# The outward shift of the neighbours, gap between filled and empty levels and defect formation energy of point defects in crystals that contain selenium

This table holds calculated values, not measured ones: the outward shift of the neighbours, gap between filled and empty levels and defect formation energy of 16 point defects in crystals that contain selenium, obtained with PBE in the unnamed plane-wave code.

| crystal | crystal structure | defect | mean outward shift of neighbours (Å) | gap between filled and empty levels (eV) | defect formation energy (eV) |
|---|---|---|---|---|---|
| AlInHgSe2S2 | C2 | In vacancy, cell of 34 atoms | −0.58 | 0.45 | 3.3 |
| Cd6TeSe2S3 | Cm | Se vacancy (site 1 of 2), cell of 35 atoms | −0.30 | 0.99 | 2.3 |
| Cd4SeS3 | Pmm2 | Se vacancy, cell of 31 atoms | −0.17 | 1.18 | 2.6 |
| CdCu2GeSe4 | I-42m | Ge vacancy, cell of 31 atoms | −0.14 | 0.00 | 2.5 |
| Pb3Se2S | Immm | Se-on-Pb antisite (site 2 of 2), cell of 30 atoms | −0.13 | 0.29 | 2.1 |
| Zn2InAgSe4 | Cm | Zn vacancy (site 1 of 2), cell of 31 atoms | −0.10 | 0.00 | 2.3 |
| Pb4TeSeS2 | R3m | Se-on-Te antisite, cell of 32 atoms | −0.09 | 0.41 | −0.3 |
| AlGaCu2Se4 | I-4 | Cu-on-Al antisite, cell of 40 atoms | −0.02 | 0.00 | 1.9 |
| Cd2TeSe | P3m1 | Se vacancy, cell of 35 atoms | −0.01 | 0.81 | 2.5 |
| Zr2TeSeS2 | – | Te-on-Se antisite, sheet, cell of 36 atoms | 0.03 | 0.03 | 0.7 |
| WSeS | – | W vacancy, sheet, cell of 35 atoms | 0.03 | 0.18 | 5.7 |
| MgCdSeS | P3m1 | Mg vacancy, cell of 35 atoms | 0.04 | 0.00 | 5.1 |
| InCuSe2 | P-4m2 | Se vacancy, cell of 31 atoms | 0.07 | 0.14 | 1.9 |
| MgCdSe2 | R3m | Se-on-Mg antisite, cell of 28 atoms | 0.11 | 0.98 | 4.0 |
| Sn2SeS3 | – | S vacancy, sheet, cell of 35 atoms | 0.13 | 0.47 | 1.4 |
| In8TeSeS6 | Cm | In vacancy (site 3 of 6), cell of 31 atoms | 0.22 | 0.00 | 3.1 |

If I take the 6 crystals that contain cadmium, their gaps between filled and empty levels average 0.66 eV. For the rest of the table the average is 0.20 eV. As far as this table goes, the gap between filled and empty levels does not follow the outward shift of the neighbours in any recognisable way.